# Table of mean nearest-neighbour distance and minimum direct gap for crystals of space group R-3m

Using VASP 6.6.1 with r2SCAN+rVV10, I obtained the mean nearest-neighbour distance and minimum direct gap of 10 crystals of space group R-3m, listed in the table below. Unlike the other columns, the mean atomic mass was not calculated but obtained from the formula.

```
crystal    mean nearest-neighbour distance (Å)  minimum direct gap (eV)  mean atomic mass (u)
B6O                                     1.5748                     2.09                    12
BSe                                     1.8877                     3.25                    45
Hf2Ti3O10                               2.0668                     1.95                    44
MgCl2                                   2.4942                     6.38                    32
P2Se3                                   2.5536                     0.49                    60
LiAsSe2                                 2.7115                     1.38                    60
MgTe                                    2.7861                     2.72                    76
KLuS2                                   2.8121                     3.50                    70
Ge2Pb3Se5                               2.9255                     0.30                   116
TlBiSe2                                 3.0307                     0.35                   143
```

Of the crystals in the table, TlBiSe2 has the largest mean nearest-neighbour distance (3.0307 Å) and B6O the smallest (1.5748 Å). Crystals with a larger mean nearest-neighbour distance tend to have a higher mean atomic mass as well, although the trend is not without exceptions. For MgCl2 and BSe, the trend is reversed: MgCl2 has the larger mean nearest-neighbour distance of the two (2.4942 Å and 1.8877 Å), but the mean atomic mass of MgCl2 (32 u) is lower than that of BSe (45 u).